For 14 crystals of four elements, the mean nearest-neighbour distances were computed with PET-OMAD-S+D3(BJ). The program used was UPET. The table summarises the results. Only the mean atomic mass is not a calculated quantity here, as it follows from the formula. Calculations of this kind do not tell us whether all of these crystals can actually be made. Some of them exist only on paper.

```
crystal             mean nearest-neighbour distance (Å)  mean atomic mass (u)
Rb2LuAgI6 (Fm-3m)                                 3.124                121.52
SnBiSbSe4 (I-4m2)                                 2.829                109.33
W2Mo2Se7S (P3m1)                                  2.486                 95.37
Mo4Te2Se5S (Pm)                                   2.505                 88.83
Ba2TaBiO6 (R-3)                                   2.154                 76.06
ZnCu2GeSe4 (I-42m)                                2.358                 72.62
Ga4As2PN (I-42m)                                  2.139                 59.21
ZrGePbO6 (P2)                                     1.839                 51.89
MgCdSn2O6 (R3)                                    2.058                 47.01
BaSrTi2O6 (Amm2)                                  2.074                 41.67
Y2ScAlN4 (P2/m)                                   2.227                 38.22
KAlAgF5 (Pmmm)                                    2.024                 33.62
Na4VInO6 (Cm)                                     1.965                 29.48
YScSi2O7 (C2)                                     1.724                 27.46
```

Of the crystals in the table, Rb2LuAgI6 has the largest mean nearest-neighbour distance, 3.124 Å, and YScSi2O7 has the smallest, 1.724 Å. In most cases, a crystal whose mean nearest-neighbour distance is larger also has a mean atomic mass that is higher. The trend does not hold for Y2ScAlN4 and ZrGePbO6. Although the mean nearest-neighbour distance of Y2ScAlN4 is larger (2.227 Å compared with 1.839 Å), its mean atomic mass of 38.22 u is lower than the 51.89 u of ZrGePbO6.